**Data memo: mean nearest-neighbour distance and density of crystals of space group Pmc2_1**

Scope: 13 crystals of space group Pmc2_1. Quantities: mean nearest-neighbour distance and density. Method: PBEsol, run in VASP. Unlike the other columns, the mean atomic mass is fixed by the formula alone.

| crystal | mean nearest-neighbour distance (Å) | density (g/cm³) | mean atomic mass (u) |
|---|---|---|---|
| ZnCdTe2 | 2.67 | 5.8 | 108 |
| ZrHfMo2Si2 | 2.57 | 8.8 | 86 |
| Pd2SiGe | 2.45 | 8.6 | 78 |
| PdPt3Si4 | 2.42 | 11.3 | 100 |
| Pd4SiGe | 2.41 | 10.1 | 88 |
| Pt4SiGe | 2.41 | 16.3 | 147 |
| Ni2SiGe | 2.29 | 7.3 | 55 |
| MnNiSeS | 2.21 | 5.5 | 56 |
| FePtB2 | 1.98 | 12.4 | 68 |
| FePdB2 | 1.97 | 8.6 | 46 |
| FeCoB2 | 1.95 | 7.4 | 34 |
| FeNiB2 | 1.95 | 7.4 | 34 |
| Mg3CoSi2O8 | 1.76 | 3.6 | 23 |

Crystals with a higher mean atomic mass mostly have a larger mean nearest-neighbour distance as well. Pt4SiGe departs from the tendency relative to ZrHfMo2Si2: a higher mean atomic mass (147 u against 86 u) with a smaller mean nearest-neighbour distance (2.41 Å against 2.57 Å). Pd4SiGe also runs against the tendency. Its mean atomic mass is higher than that of Pd2SiGe (88 u against 78 u), yet its mean nearest-neighbour distance is smaller than that of Pd2SiGe (2.41 Å against 2.45 Å).